# Density of states near the Fermi level and Fermi velocity computed for crystals that contain gallium

For 8 crystals that contain gallium, the table reports density of states near the Fermi level and Fermi velocity as obtained from calculations with r2SCAN. These calculations were carried out in VASP. The atomic positions and cell shapes had been optimised with rev-vdW-DF2 in advance. The mean atomic mass is included for reference. It is obtained from the formula rather than computed.

```
crystal  structure  DOS within 0.2 eV of the Fermi level (states/eV per atom)  mean Fermi velocity (×10⁵ m/s)  mean atomic mass (u)
CsGaO2      P4/mmm                                                       0.16                            2.88                  58.7
Ga2PN        P-3m1                                                       0.31                            9.31                  46.1
GaBSbP         R3m                                                       0.33                            9.38                  58.3
GaSb        P4/nmm                                                       0.47                            8.96                  95.7
GaAgTe2        R3m                                                       0.53                            6.49                 108.2
GaSb     rock salt                                                       0.56                           11.54                  95.7
VGaGe2         R3m                                                       0.64                            4.71                  66.5
VGaSn2         R3m                                                       0.80                            3.80                  89.5
```

Across the table, the Fermi velocity is highest for GaSb (rock salt) and lowest for CsGaO2. The two values are 11.54 ×10⁵ m/s and 2.88 ×10⁵ m/s. No systematic trend links the Fermi velocity to the density of states near the Fermi level in this set.